The table below lists distance to the site's neighbours and change in volume per atom for 9 copper-doped crystals, calculated with PET-OMat-S in UPET.

| crystal | crystal structure | defect | mean distance to neighbours (Å) | change in volume (%) |
|---|---|---|---|---|
| Li3Ga2 | R-3m | Cu-doped, cell of 35 atoms | 2.8309 | −0.611 |
| Al2Pt | I4/mmm | Cu-doped, +1% biaxial strain in the (001) plane, cell of 24 atoms | 2.5394 | −0.965 |
| Cd3HgS4 | P-43m | Cu-doped, cell of 32 atoms | 2.3303 | −2.287 |
| Ca3SiO5 | R3m | Cu-doped, cell of 27 atoms | 2.3184 | −1.608 |
| Ti2MnNiO6 | R3 | Cu-doped, cell of 40 atoms | 2.1656 | 0.053 |
| MgZnO2 | Pmmm | Cu-doped, cell of 48 atoms | 2.1556 | 0.092 |
| CoF2 | P4_2/mnm | Cu-doped, −1.6% biaxial strain in the (001) plane, cell of 24 atoms | 2.0554 | 0.192 |
| ZnBeO2 | P3m1 | Cu-doped, cell of 36 atoms | 2.0327 | 2.754 |
| ZnO | wurtzite | Cu-doped, cell of 36 atoms | 2.0169 | −0.174 |

- The largest change in volume per atom in the table belongs to Cu-doped ZnBeO2 (2.754 %), the smallest to Cu-doped Cd3HgS4 (−2.287 %).
- There is an inverse tendency between change in volume per atom and distance to the site's neighbours. Where the change in volume per atom is larger, the distance to the site's neighbours is mostly smaller.
- Compare Cu-doped Li3Ga2 with Cu-doped Cd3HgS4: change in volume per atom −0.611 % against −2.287 %, so Cu-doped Li3Ga2 has the larger change in volume per atom. Its distance to the site's neighbours, 2.8309 Å, is still larger than the 2.3303 Å of Cu-doped Cd3HgS4.
- Another case of this kind concerns Cu-doped MgZnO2 and Cu-doped ZnO. Of the two, Cu-doped MgZnO2 has the larger change in volume per atom, 0.092 % as opposed to −0.174 %, whereas its distance to the site's neighbours is larger: 2.1556 Å against 2.0169 Å for Cu-doped ZnO.
- The 3 crystals that contain zinc have a mean change in volume per atom of 0.891 %, the rest a mean of −0.871 %.